## Crystals of space group P3m1 that contain selenium: formation energy, density and mean nearest-neighbour distance

For 8 crystals of space group P3m1 that contain selenium, the formation energy, density and mean nearest-neighbour distance were calculated with PBEsol, using VASP 6.6.1. The results are gathered in the table below. The column with the mean atomic mass is not calculated. Its values follow from the formula of each crystal.

```
crystal,formation energy (eV/atom),density (g/cm³),mean nearest-neighbour distance (Å),mean atomic mass (u)
Cd4SeS3,-0.60,5.06,2.54,78.1
Cd3SeS2,-0.59,5.13,2.54,80.1
Cd6TeSeS4,-0.54,5.21,2.56,84.1
ZnCd7Se8,-0.56,5.60,2.60,92.8
Cu6TeSe3S2,-0.10,5.95,2.34,67.5
Cd4HgSe5,-0.48,6.11,2.64,104.5
Cu2SeO,-0.17,6.28,2.02,55.5
Zn3Hg3Te5Se,-0.25,6.93,2.66,126.2
```

If we compare the density with the formation energy, we see a general tendency for a higher density to come with a higher formation energy. An exception is Zn3Hg3Te5Se. Its density (6.93 g/cm³) is higher than that of Cu6TeSe3S2 (5.95 g/cm³), while its formation energy (-0.25 eV/atom) is lower than that of Cu6TeSe3S2 (-0.10 eV/atom). The formation energy of Cu6TeSe3S2, -0.10 eV/atom, is the highest in the table, while that of Cd4SeS3, -0.60 eV/atom, is the lowest.